Here you'll find 14 point defects in crystals that contain sulfur. For each, the defect formation energy and outward shift of the neighbours were calculated with MACE-MPA-0+D3(BJ) in MACE.

| crystal | crystal structure | defect | defect formation energy (eV) | mean outward shift of neighbours (Å) |
|---|---|---|---|---|
| Al2SeS | P-6m2 | Al-on-S antisite, cell of 32 atoms | 3.814 | 0.36 |
| ZrSeS | Imma | S vacancy, cell of 23 atoms | 2.683 | 0.25 |
| Ga4TeSe2S | P3m1 | Ga-on-Se antisite (site 1 of 2), cell of 32 atoms | 2.544 | 0.19 |
| ZrHfSeS3 | P3m1 | S vacancy (site 2 of 3), cell of 23 atoms | 3.873 | 0.13 |
| Ti2Sn2SeS7 | P3m1 | Sn-on-Ti antisite (next to 6 S), cell of 36 atoms | 2.645 | 0.11 |
| Ga4TeSeS2 | P3m1 | Ga vacancy (site 2 of 4), cell of 31 atoms | 2.730 | 0.10 |
| WMoSeS3 | Cm | Se vacancy, cell of 35 atoms | 2.602 | 0.04 |
| WMoSe2S2 | P3m1 | Mo-on-W antisite, cell of 24 atoms | -0.267 | 0.00 |
| MoS2 | P6_3/mmc | S vacancy, +1% biaxial strain in the (0001) plane, cell of 23 atoms | 1.578 | -0.01 |
| WMoS4 | P-6m2 | S vacancy (next to 3 Mo), cell of 23 atoms | 2.979 | -0.01 |
| SnSb2Te2S2 | – | S-on-Te antisite (next to 3 Sb), sheet, cell of 28 atoms | -0.331 | -0.03 |
| WMoSe3S | P3m1 | Se-on-S antisite, cell of 24 atoms | 0.465 | -0.06 |
| SnS2 | P6_3mc | S-on-Sn antisite, cell of 24 atoms | 1.569 | -0.13 |
| NbGaSe2S2 | Pm | Ga vacancy, cell of 23 atoms | 2.280 | -0.22 |

Among these, the Al-on-S antisite in Al2SeS has the largest outward shift of the neighbours (0.36 Å) and the Ga vacancy in NbGaSe2S2 has the smallest outward shift of the neighbours (-0.22 Å). There is a general tendency here: the outward shift of the neighbours is mostly larger where the defect formation energy is higher.

Not every pair fits. The defect formation energy of the S vacancy in WMoS4 is higher than that of the Ga-on-Se antisite in Ga4TeSe2S (2.979 eV against 2.544 eV), and still the outward shift of the neighbours of the S vacancy in WMoS4 is smaller (-0.01 Å against 0.19 Å). On average, the outward shift of the neighbours is 0.09 Å for the 10 crystals that contain selenium and -0.04 Å for the rest.

All defects here are neutral. Their energies refer to atoms exchanged with the pure elements.